For 10 crystals of space group C2/m, the density, bulk modulus and transverse speed of sound listed here were obtained from calculations with SevenNet-l3i5, carried out in SevenNet.

```json
[
  {"crystal": "Ti3CN2", "density (g/cm³)": 5.172, "bulk modulus (GPa)": 258.35, "transverse speed of sound (km/s)": 5.484},
  {"crystal": "CaMnTe2", "density (g/cm³)": 5.017, "bulk modulus (GPa)": 38.22, "transverse speed of sound (km/s)": 1.873},
  {"crystal": "LaYSi2O7", "density (g/cm³)": 4.233, "bulk modulus (GPa)": 120.27, "transverse speed of sound (km/s)": 3.014},
  {"crystal": "La2TeSO2", "density (g/cm³)": 6.016, "bulk modulus (GPa)": 71.83, "transverse speed of sound (km/s)": 2.225},
  {"crystal": "Hf3SiGe2N8", "density (g/cm³)": 8.409, "bulk modulus (GPa)": 202.06, "transverse speed of sound (km/s)": 2.879},
  {"crystal": "Co5Ir", "density (g/cm³)": 11.612, "bulk modulus (GPa)": 216.52, "transverse speed of sound (km/s)": 2.836},
  {"crystal": "NaLi2Rh3O6", "density (g/cm³)": 5.874, "bulk modulus (GPa)": 130.55, "transverse speed of sound (km/s)": 2.659},
  {"crystal": "Mg4Cd3O7", "density (g/cm³)": 5.639, "bulk modulus (GPa)": 138.93, "transverse speed of sound (km/s)": 3.406},
  {"crystal": "Hf3As2", "density (g/cm³)": 11.636, "bulk modulus (GPa)": 131.04, "transverse speed of sound (km/s)": 2.046},
  {"crystal": "Rb6Br5Cl", "density (g/cm³)": 3.613, "bulk modulus (GPa)": 14.27, "transverse speed of sound (km/s)": 1.360}
]
```

Of the crystals in the table, Ti3CN2 has the highest transverse speed of sound, at 5.484 km/s, and Rb6Br5Cl the lowest, at 1.360 km/s. As a rule, the bulk modulus and the transverse speed of sound rise together in this table, although individual crystals may depart from this. Compare Co5Ir and LaYSi2O7: the bulk modulus is higher for Co5Ir (216.52 GPa against 120.27 GPa), whereas the transverse speed of sound of Co5Ir is lower (2.836 km/s against 3.014 km/s). This does not follow the tendency.